Density of states near the Fermi level, maximum atomic spin moment and degree of spin polarisation near the Fermi level of crystals that contain cobalt

Each of the 18 crystals that contain cobalt in the table was calculated with PBE using CP2K, and the columns give their density of states near the Fermi level, maximum atomic spin moment and degree of spin polarisation near the Fermi level. The atomic positions and cell shapes had already been relaxed with PBEsol before the present calculations.

```
crystal            DOS within 0.2 eV of the Fermi level (states/eV per atom)  max. spin moment of an atom (μB)  degree of spin polarisation (%)
InFe2Co4Si (R-3m)                                                        0.4                              2.96                               14
Al5Co2Pt3 (Cmmm)                                                         0.4                              0.81                                8
CoSi (Pnma)                                                              0.4                              0.32                               17
MnAl5Co2NiPt (Pm)                                                        0.5                              1.41                                9
Fe2Co4AgSi (R-3m)                                                        0.5                              2.78                               13
GaCo3N (Pm-3m)                                                           0.5                              0.92                               28
AlCoCu (Fmmm)                                                            0.6                              1.36                               49
Al3Co (P-6m2)                                                            0.6                              0.52                               14
FeCo (Imma)                                                              0.6                              2.74                               54
FeCoB (Fmmm)                                                             0.7                              1.97                               23
AlCo3 (P-6m2)                                                            0.7                              1.67                               37
CoSi (CsCl type)                                                         0.7                              0.64                               59
AlCoRu (Cmcm)                                                            0.8                              1.68                               17
CoPd (NiAs type)                                                         1.0                              2.03                               74
FeCoCu (P3m1)                                                            1.1                              2.32                               56
Co3Ru2Mo (P3m1)                                                          1.1                              1.35                                7
Co2NiIr (P-6m2)                                                          1.2                              1.74                               31
CoNiRu2 (Pmmm)                                                           1.2                              1.05                                7
```

No clear trend links the degree of spin polarisation near the Fermi level to the maximum atomic spin moment among the entries listed. The mean degree of spin polarisation near the Fermi level is 10 % for the 3 crystals that contain ruthenium and 32 % for all other crystals in the table. Calculations of this kind cannot tell us whether all of these crystals can actually be made, and some of them exist only on paper.